Listed below are 7 films with (100) faces with their surface energy, density of states near the Fermi level and mean nearest-neighbour distance. The values were calculated in SIESTA at the AM05 level.

| crystal | crystal structure | film | surface energy (J/m²) | DOS within 0.2 eV of the Fermi level (states/eV per atom) | mean nearest-neighbour distance (Å) |
|---|---|---|---|---|---|
| La2Bi(100) | I4/mmm | 9.3 Å | 0.93 | 1.36 | 3.307 |
| InNi2Sb(100) | Pmn2_1 | 7.6 Å | 1.31 | 0.55 | 2.538 |
| ZnAl4Cu(100) | I422 | 9.3 Å | 1.38 | 0.39 | 2.506 |
| HfPtSi2(100) | Pmn2_1 | 8.2 Å | 1.41 | 0.38 | 2.534 |
| LaNi2Ge2(100) | I4/mmm | 4.2 Å | 1.51 | 0.85 | 2.410 |
| Y2AlNi2(100) | Immm | 6.2 Å | 1.67 | 0.85 | 2.538 |
| WO2(100) | rutile | 10.0 Å | 1.68 | 0.32 | 1.932 |

Where the surface energy was higher, the mean nearest-neighbour distance was usually smaller. The tendency did not hold for Y2AlNi2(100) and ZnAl4Cu(100). Y2AlNi2(100) had a surface energy of 1.67 J/m² and a mean nearest-neighbour distance of 2.538 Å, while ZnAl4Cu(100) had 1.38 J/m² and 2.506 Å, so the higher surface energy came with the larger mean nearest-neighbour distance. Y2AlNi2(100) and WO2(100) had nearly the same surface energy, 1.67 J/m² and 1.68 J/m², but clearly different mean nearest-neighbour distances, 2.538 Å and 1.932 Å. No crystal in the table had a mean nearest-neighbour distance above that of La2Bi(100), which was 3.307 Å, or below that of WO2(100), which was 1.932 Å.